**Crystals that contain arsenic: density of states near the Fermi level and Fermi velocity**

The table lists the density of states near the Fermi level and Fermi velocity of 12 crystals that contain arsenic, calculated with WC in FLEUR. The crystal structures had been relaxed with PBEsol before these calculations. The column for mean atomic mass is derived from the formula rather than from the calculations.

| crystal | mean atomic mass (u) | DOS within 0.2 eV of the Fermi level (states/eV per atom) | mean Fermi velocity (×10⁵ m/s) |
|---|---|---|---|
| WAs (I4_1md) | 129.4 | 0.64 | 4.1 |
| VMnAsP (P3m1) | 52.9 | 0.71 | 2.3 |
| ErAs (rock salt) | 121.1 | 8.03 | 0.4 |
| TiAs (rock salt) | 61.4 | 0.75 | 4.5 |
| TiAs (NiAs type) | 61.4 | 0.83 | 2.7 |
| Mo2SbAs (P-6m2) | 97.1 | 0.56 | 4.7 |
| RuSnAs2 (R3m) | 92.4 | 0.60 | 4.7 |
| PrAs (rock salt) | 107.9 | 6.16 | 0.3 |
| In2AsN (P3m1) | 79.6 | 0.20 | 3.5 |
| MoAs (I4_1md) | 85.4 | 0.71 | 3.4 |
| CrCoAsP (P3m1) | 54.2 | 0.73 | 2.8 |
| LiAs (P4/mmm) | 40.9 | 0.25 | 13.5 |

Among these crystals, the density of states near the Fermi level is highest for ErAs and lowest for In2AsN, at 8.03 states/eV per atom and 0.20 states/eV per atom respectively. There is a tendency for the density of states near the Fermi level to be lower where the Fermi velocity is higher. RuSnAs2 and In2AsN go against this tendency. The Fermi velocity of RuSnAs2 is higher (4.7 ×10⁵ m/s against 3.5 ×10⁵ m/s), while its density of states near the Fermi level is higher: 0.60 states/eV per atom against 0.20 states/eV per atom.